Computed density of states near the Fermi level and maximum atomic spin moment, point defects in crystals that contain iron

For 18 point defects in crystals that contain iron, the table shows density of states near the Fermi level and maximum atomic spin moment. These are results of r2SCAN calculations run in the unnamed code. Before these calculations, each structure was relaxed using PBEsol.

| crystal | crystal structure | defect | DOS within 0.4 eV of the Fermi level (states/eV per atom) | max. spin moment of an atom (μB) |
|---|---|---|---|---|
| Fe3O4 | Fd-3m | Al-doped, cell of 28 atoms | 0.387 | 3.69 |
| KFeF3 | I4/mcm | O interstitial, cell of 31 atoms | 0.227 | 3.62 |
| Mn2Fe2CoNi11 | Pmmm | Cu-doped, cell of 32 atoms | 0.626 | 3.47 |
| FeNi2 | I4/mmm | Mn-doped, cell of 27 atoms | 0.707 | 3.34 |
| FeCoNiPt | Pmmm | Ag-doped, cell of 32 atoms | 0.491 | 3.20 |
| Fe2CoNi5 | Pmmm | Al-doped, cell of 32 atoms | 0.491 | 3.08 |
| FePdPb4 | I422 | 12.5% Cu | 0.530 | 3.06 |
| Fe4CoNi2Pd | Amm2 | Fe-on-Pd antisite, cell of 32 atoms | 0.754 | 3.05 |
| Fe2Co3Cu3 | P4mm | Fe vacancy (next to 4 Co and 8 Cu), cell of 31 atoms | 0.675 | 2.98 |
| Fe2Co3Ni3 | Fmmm | 8.33% Al | 0.654 | 2.96 |
| FeNi | P4/mmm | O interstitial, cell of 33 atoms | 0.565 | 2.90 |
| Fe8CoNi7 | P2/m | 7.14% Cu | 0.620 | 2.90 |
| SrFe2As2 | I4/mmm | As vacancy, cell of 24 atoms | 0.741 | 2.57 |
| FeCo2NiB2 | Cm | Co-on-Ni antisite, cell of 36 atoms | 0.659 | 2.52 |
| Fe2CoNiB2 | Fmm2 | C interstitial, cell of 37 atoms | 0.590 | 2.31 |
| Fe2SiGe | P-6m2 | Sn-doped, cell of 36 atoms | 0.585 | 1.98 |
| FeCoB2 | I-4m2 | 12.5% Cu | 0.410 | 1.83 |
| FeP | Pnma | C interstitial, cell of 33 atoms | 0.222 | 0.98 |

Of the crystals listed, Al-doped Fe3O4 has the largest maximum atomic spin moment (3.69 μB). The smallest belongs to the C interstitial in FeP (0.98 μB). The maximum atomic spin moment and the density of states near the Fermi level show no obvious connection here. For Al-doped Fe2CoNi5 and the Fe-on-Pd antisite in Fe4CoNi2Pd the maximum atomic spin moment is nearly equal, 3.08 μB against 3.05 μB, whilst the density of states near the Fermi level is 0.491 states/eV per atom against 0.754 states/eV per atom.